Crystals of space group P-6m2: mean nearest-neighbour distance and density

This table gives calculated values of the mean nearest-neighbour distance and density for 13 crystals of space group P-6m2. The calculations were carried out with r2SCAN in VASP. While the other quantities were calculated, the mean atomic mass is obtained simply from the formula.

| crystal | mean nearest-neighbour distance (Å) | mean atomic mass (u) | density (g/cm³) |
|---|---|---|---|
| KCaCO3F | 1.772 | 23 | 2.6 |
| RbCaCO3F | 1.799 | 29 | 3.2 |
| Ca2ZnO3 | 2.211 | 32 | 3.6 |
| Ti2Nb3N5 | 2.199 | 44 | 7.0 |
| Na6BiP | 2.951 | 47 | 2.9 |
| Al2AgAuO4 | 1.967 | 53 | 7.9 |
| TaNb2VN4 | 2.178 | 59 | 9.5 |
| Ag4BC3 | 2.025 | 60 | 7.2 |
| Sr2TlAsCl2 | 3.145 | 88 | 4.5 |
| Ni3Ag3Sn2 | 2.709 | 92 | 9.8 |
| HfTaAlC | 2.386 | 100 | 10.9 |
| LiIr6P4 | 2.384 | 117 | 13.8 |
| Tl3Br2Cl | 3.280 | 135 | 6.3 |

The mean atomic mass and the mean nearest-neighbour distance tend to rise together: most crystals with a higher mean atomic mass also have a larger mean nearest-neighbour distance. The comparison of Al2AgAuO4 with Ca2ZnO3 runs against this pattern. Although Al2AgAuO4 has a higher mean atomic mass (53 u versus 32 u), its mean nearest-neighbour distance of 1.967 Å is smaller than that of Ca2ZnO3 (2.211 Å). Ag4BC3 and Na6BiP also do not follow the tendency. Of the two, Ag4BC3 has the higher mean atomic mass, 60 u against 47 u. Its mean nearest-neighbour distance, however, is smaller, at 2.025 Å against 2.951 Å for Na6BiP. Among the crystals in the table, Tl3Br2Cl has the largest mean nearest-neighbour distance, at 3.280 Å, and KCaCO3F the smallest, at 1.772 Å.